Here we report the minimum direct gap and bulk modulus for 16 crystals that contain arsenic, all calculated with WC using GPAW 26.7.0.

| crystal | minimum direct gap (eV) | bulk modulus (GPa) |
|---|---|---|
| Al3AsP2 (P3m1) | 2.340 | 82 |
| Ga4As3P (Amm2) | 0.592 | 75 |
| ZrCoAs (half-Heusler) | 1.965 | 167 |
| OsAs2 (Pnnm) | 0.921 | 183 |
| AlB2AsP2 (I-4m2) | 0.576 | 124 |
| Al3AsP2 (I-4m2) | 1.748 | 82 |
| AlAs (wurtzite) | 1.698 | 73 |
| ScPdAs (half-Heusler) | 0.619 | 120 |
| AlGaB2As4 (P-42m) | 0.610 | 97 |
| Al4As3P (Amm2) | 1.290 | 76 |
| Ga5As4P (I-4) | 0.584 | 74 |
| AlInAs2 (P-4m2) | 0.625 | 65 |
| Al3As2P (P3m1) | 2.081 | 77 |
| GaAs (wurtzite) | 0.336 | 71 |
| RuAs2 (Pnnm) | 0.784 | 167 |
| Al2SbAs (P-4m2) | 0.643 | 62 |

Across these crystals, the minimum direct gap and the bulk modulus do not relate in any obvious pattern. For the 4 crystals that contain gallium, the minimum direct gap averages 0.530 eV, compared with 1.274 eV for the rest.